**A look at lattice thermal conductivity at 300 K and elastic constant C44 in crystals that contain selenium**

The table below lists the lattice thermal conductivity at 300 K and elastic constant C44 of 15 crystals that contain selenium, all calculated with PBEsol in the unnamed code.

```
crystal,lattice thermal conductivity at 300 K (W/(m K)),C44 (GPa)
SnPb3Te2Se2 (R3m),1.12,47.5
MgPb2SeS2 (P-3m1),1.10,44.3
InCuSe2 (P-4m2),8.46,31.3
CdPb3Te2Se2 (R3m),0.83,27.0
Zn5TeSeS3 (R3m),9.08,24.9
Zn5Te2Se2S (R3m),8.56,23.3
GaAgSe2 (I-42d),1.28,23.1
Zn5Te2Se3 (R3m),9.94,22.9
Zn4Te2SeS (P3m1),7.63,22.2
TlCd2AgSe4 (I-42m),2.83,20.1
ZnCdSe2 (P3m1),4.20,16.9
Cd5Se4S (R3m),6.79,13.6
Hg6SeS5 (P3m1),0.82,12.9
MgCd4Te3Se2 (R3m),3.64,12.1
MgCd5Te4Se2 (P3m1),3.33,11.2
```

In this table, lattice thermal conductivity at 300 K and elastic constant C44 show no clear relation to each other. The 5 crystals that contain zinc have a mean lattice thermal conductivity at 300 K of 7.88 W/(m K), the others one of 3.02 W/(m K). Not every crystal listed here is guaranteed to be makeable. Calculations of this kind cannot settle that, and some exist only on paper.